Here are 12 films that contain lanthanum, each with its minimum direct gap and surface energy. The numbers come from calculations with r2SCAN, run in VASP.

```json
[
  {"crystal": "LaAs(001)", "crystal structure": "rock salt", "film": "9.3 Å", "minimum direct gap (eV)": 0.15, "surface energy (J/m²)": 0.637},
  {"crystal": "LaCuSeO(100)", "crystal structure": "P4/nmm", "film": "4.0 Å", "minimum direct gap (eV)": 1.41, "surface energy (J/m²)": 0.730},
  {"crystal": "LaHS(100)", "crystal structure": "P4/nmm", "film": "8.1 Å", "minimum direct gap (eV)": 1.67, "surface energy (J/m²)": 0.993},
  {"crystal": "LaCuSO(100)", "crystal structure": "P4/nmm", "film": "7.9 Å", "minimum direct gap (eV)": 2.05, "surface energy (J/m²)": 0.843},
  {"crystal": "LaSO(110)", "crystal structure": "Cmce", "film": "5.4 Å", "minimum direct gap (eV)": 2.54, "surface energy (J/m²)": 0.965},
  {"crystal": "LaY3O6(11-20)", "crystal structure": "P3m1", "film": "5.6 Å", "minimum direct gap (eV)": 3.08, "surface energy (J/m²)": 1.450},
  {"crystal": "LaLuO3(001)", "crystal structure": "P2_1/m", "film": "13.3 Å", "minimum direct gap (eV)": 3.24, "surface energy (J/m²)": 1.847},
  {"crystal": "LaVO4(110)", "crystal structure": "I4_1/amd", "film": "10.5 Å", "minimum direct gap (eV)": 3.25, "surface energy (J/m²)": 0.759},
  {"crystal": "La2SO2(10-11)", "crystal structure": "P-3m1", "film": "9.3 Å", "minimum direct gap (eV)": 3.40, "surface energy (J/m²)": 0.625},
  {"crystal": "LaCl3(0001)", "crystal structure": "P6_3/m", "film": "6.6 Å", "minimum direct gap (eV)": 4.07, "surface energy (J/m²)": 0.448},
  {"crystal": "LaAlO3(11-20)", "crystal structure": "R-3c", "film": "10.7 Å", "minimum direct gap (eV)": 4.27, "surface energy (J/m²)": 1.512},
  {"crystal": "LaOF(0001)", "crystal structure": "R-3m", "film": "13.4 Å", "minimum direct gap (eV)": 4.51, "surface energy (J/m²)": 0.920}
]
```

In this table, the minimum direct gap and the surface energy show no clear relation.